### Band gap, ionisation energy and electron affinity in a set of sheets that contain tellurium

This table covers 6 sheets that contain tellurium. For each crystal it gives the band gap, ionisation energy and electron affinity. The values come from calculations with PW91, run in GPAW 26.7.0. The geometries come from an earlier relaxation with rev-vdW-DF2, a separate method.

```
crystal,form,band gap (eV),ionisation energy (eV),electron affinity (eV)
MoTe2,single layer,1.1,4.9,3.83
WTeS,2 layers,1.0,5.7,4.72
WMoTe3Se,2 layers,0.9,4.5,3.59
SnBiSbTe4,single layer,0.8,4.9,4.09
CdPTe3,single layer,0.7,5.1,4.40
GeSnBi4Te8,2 layers,0.6,4.7,4.10
```

Crystals with a larger electron affinity mostly have a higher ionisation energy as well. GeSnBi4Te8 and MoTe2 go against this tendency. The electron affinity of GeSnBi4Te8 is larger, at 4.10 eV against 3.83 eV. Yet its ionisation energy is lower, at 4.7 eV against 4.9 eV.